Below we give the formation energy, mean nearest-neighbour distance and density for 13 crystals that contain zirconium, as calculated with PBEsol in GPAW 26.7.0.

```
crystal        structure  formation energy (eV/atom)  mean nearest-neighbour distance (Å)  density (g/cm³)
ZrHf2TiO8          P-4m2                     −3.3581                               2.0289             8.11
ZrHf2SnO8          P-4m2                     −3.0447                               2.0555             8.67
ZrHf2NbO8          P-4m2                     −3.2447                               2.0630             8.60
Zr3TiO8            Pm-3m                     −3.3173                               2.1376             6.00
Sr2ZrOsO6         P4/mmm                     −2.5576                               2.1600             7.06
Zr2Co2SbP            R3m                     −0.9133                               2.4368             7.56
ZrTi3Si4              Pm                     −0.8685                               2.4997             4.72
ZrHf3Si4Se2S2       I4mm                     −1.1820                               2.6171             7.78
ZrTi2NbGe4          P2/m                     −0.5049                               2.6370             7.10
ZrAlCu2          Heusler                     −0.3870                               2.6748             6.91
BaZrPI               R3m                     −1.1779                               2.8311             5.71
Zr5ZnPb3        P6_3/mcm                     −0.4349                               2.8506             9.91
Ba2ZrTe4          I4/mmm                     −1.2844                               2.9659             5.56
```

The mean nearest-neighbour distance and the formation energy follow a common trend: where the mean nearest-neighbour distance is larger, the formation energy is usually higher too. Compared with ZrTi3Si4, Ba2ZrTe4 has a larger mean nearest-neighbour distance (2.9659 Å against 2.4997 Å), yet a lower formation energy (−1.2844 eV/atom against −0.8685 eV/atom), contrary to the trend. The trend also fails for Zr3TiO8 relative to ZrHf2SnO8. For Zr3TiO8 we obtain a mean nearest-neighbour distance of 2.1376 Å and a formation energy of −3.3173 eV/atom, and for ZrHf2SnO8 the values are 2.0555 Å and −3.0447 eV/atom. Thus Zr3TiO8 has the larger mean nearest-neighbour distance but the lower formation energy. The table spans mean nearest-neighbour distance values between 2.0289 Å, for ZrHf2TiO8, and 2.9659 Å, for Ba2ZrTe4.